**Calculated density and volume per atom of elemental crystals**

The values in the table are not measured but calculated: density and volume per atom for 9 elemental crystals, obtained with r2SCAN in VASP 6.6.1.

| crystal | density (g/cm³) | volume per atom (Å³) |
|---|---|---|
| Cs (P6_3/mmc) | 1.8 | 123.7 |
| Ca (I4/mmm) | 1.5 | 43.5 |
| Cd (I4_1/amd) | 7.6 | 24.6 |
| Se (Pm-3m) | 5.8 | 22.4 |
| Cd (Cmme) | 8.5 | 22.0 |
| Ge (fcc) | 6.3 | 19.0 |
| Si (Ia-3) | 2.6 | 18.3 |
| Ti (bcc) | 4.6 | 17.3 |
| Be (hcp) | 1.9 | 7.9 |

For this set, the volume per atom and the density appear to be unrelated. We use the relation density = mean atomic mass / volume per atom. For a mass in u and a volume in Å³, the result times 1.6605 is the density in g/cm³. Of the crystals in the table, Cd (Cmme) has the highest density, 8.5 g/cm³, and Ca the lowest, 1.5 g/cm³.